Listed below are the change in volume per atom, distance to the site's neighbours and maximum gap near the Fermi level of 7 point defects in crystals that contain aluminium, as calculated with PBE in the unnamed code.

| crystal | crystal structure | defect | change in volume (%) | mean distance to neighbours (Å) | max. gap near the Fermi level (eV) |
|---|---|---|---|---|---|
| Al2GaInO6 | R3 | 25% Si | -0.17 | 1.8505 | 2.409 |
| GaAlAs2 | R3m | Hg-doped, cell of 28 atoms | 1.54 | 2.6277 | 0.434 |
| Al2AsP | P-4m2 | Se-doped, cell of 32 atoms | 0.47 | 2.5625 | 1.387 |
| GaAlN2 | R-3m | 12.5% Ge | 1.32 | 2.1399 | 1.014 |
| Al2GaP3 | Cm | 25% Zn | -0.25 | 2.3795 | 1.596 |
| Al2SbAs | Cm | 4.17% Ge | 0.38 | 2.6674 | 0.359 |
| AlGaInN3 | Cm | Zn-doped, cell of 24 atoms | -2.44 | 2.0295 | 1.051 |

As a tendency, maximum gap near the Fermi level drops as distance to the site's neighbours grows. Entries with a larger distance to the site's neighbours generally show a smaller maximum gap near the Fermi level. One exception is Se-doped Al2AsP: its distance to the site's neighbours is larger than that of GaAlN2 with 12.5% Ge (2.5625 Å against 2.1399 Å), yet its maximum gap near the Fermi level is larger, at 1.387 eV against 1.014 eV. Al2GaP3 with 25% Zn and Zn-doped AlGaInN3 form a further exception. The distance to the site's neighbours of Al2GaP3 with 25% Zn, 2.3795 Å, is larger than the 2.0295 Å of Zn-doped AlGaInN3, whereas the maximum gap near the Fermi level of Al2GaP3 with 25% Zn, 1.596 eV, is larger than the 1.051 eV of Zn-doped AlGaInN3. At the top end of the distance to the site's neighbours range stands Al2SbAs with 4.17% Ge with 2.6674 Å. The bottom end is Al2GaInO6 with 25% Si with 1.8505 Å. The 3 crystals that contain arsenic have a mean distance to the site's neighbours of 2.6192 Å. For the others, the mean is 2.0998 Å.